For 10 point defects in crystals that contain oxygen I calculated the gap between filled and empty levels, distance to the site's neighbours and change in volume per atom with PBE, using the unnamed plane-wave code, and the following table sets out the results.

| crystal | crystal structure | defect | gap between filled and empty levels (eV) | mean distance to neighbours (Å) | change in volume (%) |
|---|---|---|---|---|---|
| Al2GaInO6 | R3 | 12.5% Si | 0.00 | 1.8550 | 0.208 |
| Mg2SiSnO6 | R3 | Ge-doped, cell of 70 atoms | 3.36 | 1.9345 | 0.829 |
| MgAl2O4 | Imma | Zn-doped, cell of 28 atoms | 0.00 | 2.0758 | 1.922 |
| SiGe3O8 | P2/m | In-doped, cell of 48 atoms | 0.00 | 2.1039 | 3.656 |
| ZrHfO4 | C2/m | 16.7% Sb | 0.19 | 2.1440 | 0.667 |
| Mg2TiGeO6 | R3 | F-doped, cell of 40 atoms | 0.04 | 2.1713 | 1.049 |
| HfZn2SnO6 | R3 | Cd-doped, cell of 40 atoms | 2.40 | 2.1840 | 1.120 |
| NaMnO2 | P2/c | Mg-doped, cell of 32 atoms | 0.00 | 2.1919 | -1.711 |
| MgGeO3 | R-3 | Ag-doped, cell of 40 atoms | 0.00 | 2.2669 | 2.200 |
| MgZnO2 | Cm | Se-doped, cell of 32 atoms | 0.94 | 2.3984 | 4.924 |

If there is a connection between distance to the site's neighbours and gap between filled and empty levels in these crystals, the table does not show it clearly. Cd-doped HfZn2SnO6 and Mg-doped NaMnO2 have nearly the same distance to the site's neighbours (2.1840 Å and 2.1919 Å), but their gap between filled and empty levels differs clearly: 2.40 eV against 0.00 eV.